Below are 7 films that contain tin with their ionisation energy and minimum direct gap. The values come from HSE06@PBE calculations in GPAW. The crystal structures had previously been relaxed with r2SCAN.

| crystal | crystal structure | film | ionisation energy (eV) | minimum direct gap (eV) |
|---|---|---|---|---|
| SiSn(0001) | P-6m2 | 20.9 Å, H-capped | 4.551 | 0.7 |
| GeSnTe2(010) | Cm | 12.9 Å | 4.889 | 1.1 |
| PtSnSe(001) | P2_13 | 9.5 Å | 5.571 | 1.0 |
| SnO2(0001) | P3_221 | 8.4 Å | 8.749 | 3.5 |
| Ge2SnN4(010) | P2_1/m | 4.8 Å | 6.668 | 1.0 |
| Zn2SnO4(010) | Pbam | 4.9 Å | 7.525 | 3.5 |
| SnS2(110) | I-42d | 13.6 Å | 7.273 | 2.6 |

The highest ionisation energy belongs to SnO2(0001) (8.749 eV) and the lowest to SiSn(0001) (4.551 eV). There is a general tendency for the minimum direct gap to increase with the ionisation energy. The tendency does not hold for Ge2SnN4(010) and GeSnTe2(010). Although Ge2SnN4(010) has the higher ionisation energy of the two (6.668 eV, 4.889 eV), its minimum direct gap of 1.0 eV is smaller than the 1.1 eV of GeSnTe2(010).